Density and volume per atom of selected crystals of three elements

Using SevenNet 0.13.0 at the SevenNet-l3i5 level, the density and volume per atom were obtained for 11 crystals of three elements. They are listed below. Unlike the other columns, the mean atomic mass comes directly from the formula.

| crystal | structure | density (g/cm³) | volume per atom (Å³) | mean atomic mass (u) |
|---|---|---|---|---|
| Li2Si2O5 | Ccc2 | 2.4 | 11.8 | 16.7 |
| Ga2CdO4 | spinel | 6.3 | 11.9 | 45.1 |
| SrClF | P4/nmm | 3.8 | 20.4 | 47.4 |
| ZnSn2O5 | Cmcm | 5.8 | 13.7 | 47.8 |
| BaVS3 | P6_3/mmc | 4.2 | 22.4 | 56.9 |
| NiRuSi | half-Heusler | 7.6 | 13.7 | 62.6 |
| LiInSe2 | I4_1/amd | 5.1 | 22.6 | 69.9 |
| Cu4Ag3Pt | R3m | 10.9 | 14.7 | 96.6 |
| InAuO | P4/mmm | 10.7 | 17.0 | 109.3 |
| Ga4Bi3As | Amm2 | 6.6 | 31.0 | 122.6 |
| La9Pd4Pt2 | P1 | 8.1 | 28.3 | 137.7 |

- The largest volume per atom belongs to Ga4Bi3As (31.0 Å³) and the smallest to Li2Si2O5 (11.8 Å³).
- Where the mean atomic mass is higher, the volume per atom is mostly larger too.
- NiRuSi and SrClF go against this: NiRuSi has the higher mean atomic mass (62.6 u against 47.4 u), yet its volume per atom is smaller (13.7 Å³ against 20.4 Å³).
- The tendency also fails for Cu4Ag3Pt and BaVS3. Although Cu4Ag3Pt has the higher mean atomic mass of the two (96.6 u, against 56.9 u for BaVS3), its volume per atom is smaller: 14.7 Å³ as opposed to 22.4 Å³.
- The 4 crystals that contain oxygen have a mean volume per atom of 13.6 Å³. The others average 21.9 Å³.